# Computed electron affinity, band gap and ionisation energy for films with (110) faces

The table below lists the electron affinity, band gap and ionisation energy of 20 films with (110) faces, as calculated with LAK in VASP 6.6.1. The geometries were taken from an earlier relaxation with PBEsol.

<table>
<tr><th>crystal</th><th>crystal structure</th><th>film</th><th>electron affinity (eV)</th><th>band gap (eV)</th><th>ionisation energy (eV)</th></tr>
<tr><td>Li3ICl2(110)</td><td>I4/mmm</td><td>13.7 Å</td><td>1.06</td><td>5.41</td><td>6.46</td></tr>
<tr><td>RbCl(110)</td><td>CsCl type</td><td>8.2 Å</td><td>0.80</td><td>5.03</td><td>5.84</td></tr>
<tr><td>Si2N2O(110)</td><td>–</td><td>9 Å, N at the surface</td><td>2.67</td><td>4.31</td><td>6.98</td></tr>
<tr><td>LiI(110)</td><td>rock salt</td><td>6.3 Å</td><td>2.06</td><td>3.68</td><td>5.74</td></tr>
<tr><td>NaC(110)</td><td>I4_1/acd</td><td>11.9 Å</td><td>1.73</td><td>3.50</td><td>5.23</td></tr>
<tr><td>BN(110)</td><td>zinc blende</td><td>7.6 Å</td><td>3.54</td><td>3.32</td><td>6.86</td></tr>
<tr><td>SiGe(110)</td><td>zinc blende</td><td>3.9 Å, H-capped</td><td>2.53</td><td>2.71</td><td>5.24</td></tr>
<tr><td>BeTe(110)</td><td>zinc blende</td><td>11.9 Å</td><td>3.17</td><td>2.22</td><td>5.39</td></tr>
<tr><td>CaTe(110)</td><td>rock salt</td><td>11.1 Å</td><td>2.70</td><td>1.70</td><td>4.40</td></tr>
<tr><td>Pb3SeS2(110)</td><td>I4/mmm</td><td>11.9 Å</td><td>2.80</td><td>1.66</td><td>4.46</td></tr>
<tr><td>In2O3(110)</td><td>C2/m</td><td>12.7 Å</td><td>4.72</td><td>1.55</td><td>6.27</td></tr>
<tr><td>SiSn(110)</td><td>zinc blende</td><td>12.7 Å, H-capped</td><td>3.18</td><td>1.54</td><td>4.71</td></tr>
<tr><td>YSc4N5(110)</td><td>I4/m</td><td>10.2 Å</td><td>3.11</td><td>1.05</td><td>4.16</td></tr>
<tr><td>B3AsP2(110)</td><td>–</td><td>10 Å, As at the surface</td><td>4.54</td><td>0.95</td><td>5.49</td></tr>
<tr><td>AlSb(110)</td><td>zinc blende</td><td>15.2 Å</td><td>4.09</td><td>0.91</td><td>5.00</td></tr>
<tr><td>BAs(110)</td><td>zinc blende</td><td>6.8 Å</td><td>4.65</td><td>0.88</td><td>5.53</td></tr>
<tr><td>Si4SbN3O2(110)</td><td>–</td><td>9 Å, Sb at the surface</td><td>4.17</td><td>0.84</td><td>5.01</td></tr>
<tr><td>GaSb(110)</td><td>zinc blende</td><td>8.6 Å</td><td>3.86</td><td>0.80</td><td>4.66</td></tr>
<tr><td>TiSiO4(110)</td><td>Imm2</td><td>4.9 Å</td><td>5.65</td><td>0.74</td><td>6.39</td></tr>
<tr><td>PbSnS2(110)</td><td>P4/mmm</td><td>8.8 Å</td><td>3.20</td><td>0.44</td><td>3.64</td></tr>
</table>

As a rule, though not without exceptions, the crystals with the larger electron affinity are those with the smaller band gap. The tendency is not followed by In2O3(110) and PbSnS2(110). Here In2O3(110) has the larger electron affinity, 4.72 eV compared with 3.20 eV, while its band gap of 1.55 eV is larger than the value of 0.44 eV for PbSnS2(110). Another case of this kind is found in BN(110) and Pb3SeS2(110). The electron affinity of BN(110), 3.54 eV, is larger than that of Pb3SeS2(110), 2.80 eV. Nevertheless, the band gap of BN(110) (3.32 eV) is larger than that of Pb3SeS2(110) (1.66 eV). At 5.41 eV, the band gap of Li3ICl2(110) is the largest in this set. That of PbSnS2(110), at 0.44 eV, is the smallest.